Elastic constant C33 and formation energy of crystals that contain tantalum

The 14 crystals that contain tantalum in the table are listed with their elastic constant C33 and formation energy. These were obtained from calculations with MACE-MPA-0 in MACE 0.3.16.

| crystal | structure | C33 (GPa) | formation energy (eV/atom) |
|---|---|---|---|
| ScTa2AlO8 | I-4 | 215.1 | -3.1477 |
| Sr2TaAlO6 | P4/mmm | 233.7 | -3.1739 |
| TaNb2 | I4/mmm | 236.7 | -0.0001 |
| TaAl | P4/mmm | 253.5 | -0.2164 |
| Li2TaAsO6 | R3 | 294.0 | -2.2278 |
| TaNiGe | P4/nmm | 299.0 | -0.1606 |
| TaCo6Mo | P4/mmm | 342.1 | -0.1218 |
| TaNbRu2 | P4/mmm | 360.6 | -0.2766 |
| SrCaTa2O6 | P4/mmm | 364.9 | -2.9676 |
| TaCo2W2 | I4/mmm | 373.0 | 0.0900 |
| TaNb2MoP4 | P-6m2 | 424.0 | -0.8813 |
| TaNbN2 | P4/mmm | 583.8 | -0.9113 |
| Ti2TaNbC4 | P4/mmm | 661.0 | -0.7802 |
| TaMo7N8 | P3m1 | 776.5 | -0.4537 |

Highest value of elastic constant C33: TaMo7N8, 776.5 GPa. Lowest value: ScTa2AlO8, 215.1 GPa. Sorting by the elastic constant C33 does not give any clear pattern in the formation energy. Mean elastic constant C33: 234.1 GPa for the 3 crystals that contain aluminium, 428.7 GPa for the rest.